Calculated values of volume per atom, net spin moment per atom, formation energy and Young's modulus, crystals that contain vanadium

Below are the volume per atom, net spin moment per atom, formation energy and Young's modulus of 10 crystals that contain vanadium. All values come from r2SCAN calculations run in the unnamed plane-wave code.

| crystal | volume per atom (Å³) | net moment per atom (μB) | formation energy (eV/atom) | Young's modulus (GPa) |
|---|---|---|---|---|
| VCrB4 (Pmma) | 7.80 | 0.4 | −0.56 | 525.4 |
| Mg2VO3 (C2/m) | 9.48 | 0.0 | −2.72 | 305.5 |
| VO2 (rutile) | 9.72 | 0.3 | −2.62 | 316.1 |
| VSnO4 (Cmmm) | 10.92 | 0.2 | −2.21 | 300.9 |
| V2AlFe3 (P4/mmm) | 11.63 | 0.2 | −0.14 | 301.8 |
| HfVSn2O8 (Immm) | 11.67 | 0.1 | −2.49 | 268.3 |
| Ca3VO4 (Pm-3m) | 12.74 | 0.0 | −2.90 | 217.9 |
| VAg3 (P4/mmm) | 16.77 | 0.0 | 0.15 | 101.9 |
| VAu3 (P4/mmm) | 16.85 | 0.0 | −0.14 | 108.2 |
| Ca3VSe4 (Pm-3m) | 24.37 | 0.0 | −1.91 | 94.4 |

Of the crystals in the table, VCrB4 has the highest Young's modulus, at 525.4 GPa, and Ca3VSe4 has the lowest Young's modulus, at 94.4 GPa. The volume per atom mostly decreases as the Young's modulus increases, with some exceptions. One exception is VO2 compared with Mg2VO3. Its Young's modulus of 316.1 GPa exceeds the 305.5 GPa of Mg2VO3, while its volume per atom of 9.72 Å³ is larger than the 9.48 Å³ of Mg2VO3.